Crystals of space group P-3m1 that contain tin: transverse speed of sound and volume per atom

This brief covers 6 crystals of space group P-3m1 that contain tin. Their transverse speed of sound and volume per atom, as listed in the table, were calculated with PET-MAD-S 1.6 in UPET 0.3.1. Unlike the other columns, the mean atomic mass is determined by the formula alone.

```
crystal,mean atomic mass (u),transverse speed of sound (km/s),volume per atom (Å³)
GaAg9Sn2,106,1.2,18.4
Ag2AuSn,133,1.3,19.4
CuAu3Sn4,141,1.4,21.8
SiSn,73,2.4,27.0
Ge2SnTe2Se,100,2.2,27.0
ZnSn2Te3,114,1.5,29.1
```

In terms of transverse speed of sound, SiSn (2.4 km/s) and GaAg9Sn2 (1.2 km/s) mark the two ends of the range. As a rule, though not without exception, the crystals with a larger volume per atom also show a higher transverse speed of sound. The tendency does not hold for ZnSn2Te3 compared with SiSn. Although the volume per atom of ZnSn2Te3 is larger, 29.1 Å³ as opposed to 27.0 Å³, its transverse speed of sound of 1.5 km/s is lower than the 2.4 km/s of SiSn.